**Static permittivity, elastic constant C12, elastic constant C44 and elastic constant C11 of crystals of three elements**

For 10 crystals of three elements, PBEsol calculations in VASP yield the static permittivity, elastic constant C12, elastic constant C44 and elastic constant C11 shown in the table.

```
crystal	structure	static relative permittivity	C12 (GPa)	C44 (GPa)	C11 (GPa)
NaAg3I4	P-43m	6	24	5.8	29.24
InPO4	P3_121	10	13	10.4	26.82
MgZn5Se6	P3m1	10	48	20.3	98.75
BaNa2S2	P-3m1	10	23	24.6	64.36
MgZn2Te3	P3m1	10	31	14.7	73.50
RbInTe2	I4/mcm	11	11	9.2	30.57
AlGa2P3	I-4m2	12	32	64.5	162.49
Si5PbC6	P31m	12	103	126.4	427.46
YAsO4	I4_1/a	13	130	67.5	271.20
VInC2	P6_3mc	28	136	34.9	231.73
```

The static permittivity and the elastic constant C11 mostly increase together across the table. The trend fails for RbInTe2 against MgZn5Se6: RbInTe2 leads in static permittivity (11 against 10), but its elastic constant C11 is lower (30.57 GPa against 98.75 GPa). The static permittivity ranges from 6 for NaAg3I4 up to 28 for VInC2. The 3 crystals that contain indium have a mean static permittivity of 16, the others 10.